Computed formation energy, volume per atom and density of crystals of four elements

The table lists the formation energy, volume per atom and density of 8 crystals of four elements, which we calculate with LDA in VASP. We derive the mean atomic mass from the formula, not from the calculations.

```
crystal     structure  formation energy (eV/atom)  mean atomic mass (u)  volume per atom (Å³)  density (g/cm³)
Sr2CaTa3O9       Cmmm                       −3.26                 60.14                 12.63              7.9
MgZnAl4O8       F-43m                       −3.24                 23.26                  9.25              4.2
Hf3Ru3BiP2        P-6                       −0.77                123.29                 15.98             12.8
NiHgPd2O4        C2/m                       −0.64                 67.01                 12.50              8.9
ZnAu2SiSe4        I-4                       −0.21                100.41                 22.77              7.3
B6As2PN3         P31m                       −0.15                 23.97                  9.15              4.4
ZrHfNb2W2        Pmma                       −0.05                137.20                 18.31             12.4
AgAu3PtIr        P4mm                        0.11                181.01                 15.80             19.0
```

The volume per atom ranges from 9.15 Å³ for B6As2PN3 to 22.77 Å³ for ZnAu2SiSe4. Crystals with a larger volume per atom mostly have a higher mean atomic mass as well.

One exception involves ZnAu2SiSe4 and AgAu3PtIr. The volume per atom of ZnAu2SiSe4 is larger (22.77 Å³ against 15.80 Å³), but its mean atomic mass is lower (100.41 u against 181.01 u). Splitting the table, we find a mean volume per atom of 11.46 Å³ for the 3 crystals that contain oxygen and of 16.40 Å³ for all others.